## Calculated maximum shift of a host atom and defect formation energy of point defects in crystals that contain copper

The table below gives the maximum shift of a host atom and defect formation energy of 9 point defects in crystals that contain copper, which I calculated with PET-MAD-S 1.6 in UPET 0.3.1.

| crystal | crystal structure | defect | max. shift of a host atom (Å) | defect formation energy (eV) |
|---|---|---|---|---|
| BaCuAs | P6_3/mmc | Cu interstitial, cell of 25 atoms | 0.46 | 2.0 |
| InCu7O4 | C2/m | In-on-Cu antisite (site 3 of 4), cell of 24 atoms | 0.48 | 0.2 |
| TaAl6Cu2Mo2 | Cm | Ta-on-Mo antisite (next to 8 Al, 3 Cu and 1 Mo), cell of 33 atoms | 0.05 | 0.1 |
| AlCuIr | Pmmm | Ir vacancy, cell of 23 atoms | 0.10 | 2.2 |
| CaCu5 | P6/mmm | Cu vacancy (8-fold site), cell of 35 atoms | 0.04 | 1.2 |
| Al4CuRu | P4/mmm | Ru-on-Cu antisite, cell of 24 atoms | 0.13 | -1.8 |
| AlInCu2Se4 | I-4 | Al interstitial, cell of 33 atoms | 1.31 | 2.5 |
| Al6Cu5Ir | Pmmm | Cu vacancy (next to 8 Al and 6 Cu), cell of 23 atoms | 0.14 | 0.2 |
| Al3CuPt | P3m1 | Pt interstitial, cell of 31 atoms | 2.89 | -1.5 |

The Pt interstitial in Al3CuPt has the largest maximum shift of a host atom in the table, at 2.89 Å, and the Cu vacancy in CaCu5 the smallest, at 0.04 Å. In this set, knowing the defect formation energy of a crystal tells little about its maximum shift of a host atom.

The energies below are for neutral defects, taking the pure elements as the source and sink of the exchanged atoms.